## Maximum zone-centre phonon frequency without LO shift, mean nearest-neighbour distance, minimum optical phonon frequency and density for a set of crystals that contain zirconium

This table covers 11 crystals that contain zirconium. For each, it gives the maximum zone-centre phonon frequency without LO shift, mean nearest-neighbour distance, minimum optical phonon frequency and density, calculated with PET-OMat-S in UPET.

\begin{tabular}{lrrrr}
\hline
crystal & max. phonon at Γ, no LO shift (cm⁻¹) & mean nearest-neighbour distance (Å) & min. optical phonon at Γ (cm⁻¹) & density (g/cm³) \\
\hline
Zr2Ta3 (R-3m) & 156.18 & 2.912 & 31.07 & 12.170 \\
Zr3HfSi3Ge (Pm) & 378.07 & 2.624 & 112.68 & 7.064 \\
Zr2WSi2 (P4/mbm) & 435.43 & 2.570 & 104.45 & 8.201 \\
Zr2Ru3N5 (R-3m) & 590.12 & 2.163 & -156.52 & 8.768 \\
ZrHf2Si2N5 (I4/mmm) & 599.68 & 2.015 & -427.95 & 8.760 \\
Zr3Nb3C4 (P3m1) & 600.82 & 2.226 & -47.54 & 6.757 \\
ZrHfRu3N5 (Imm2) & 601.48 & 2.117 & -99.73 & 9.877 \\
Zr3Ta3C4 (P3m1) & 619.70 & 2.219 & -45.92 & 9.821 \\
ZrTaNbVC4 (R3m) & 660.75 & 2.209 & 98.84 & 8.647 \\
ZrSi5Ge2C4 (Pmm2) & 712.75 & 2.053 & 36.11 & 4.049 \\
ZrWO5 (Pmm2) & 873.02 & 1.913 & -142.06 & 6.136 \\
\hline
\end{tabular}

Mean nearest-neighbour distance and minimum optical phonon frequency mostly rise together. A larger mean nearest-neighbour distance usually comes with a higher minimum optical phonon frequency. Zr3Nb3C4 and ZrSi5Ge2C4 go against this trend. The mean nearest-neighbour distance of Zr3Nb3C4 is larger (2.226 Å against 2.053 Å). Yet its minimum optical phonon frequency is lower: -47.54 cm⁻¹ against 36.11 cm⁻¹. Likewise, Zr2Ta3 has a larger mean nearest-neighbour distance than Zr2WSi2 (2.912 Å vs. 2.570 Å) but a lower minimum optical phonon frequency (31.07 cm⁻¹ vs. 104.45 cm⁻¹). For the 3 crystals that contain nitrogen, the minimum optical phonon frequency averages -228.07 cm⁻¹. The remaining crystals average 18.45 cm⁻¹.

In the phonon table, a negative frequency represents an imaginary one. An imaginary frequency implies that the structure is unstable in this form.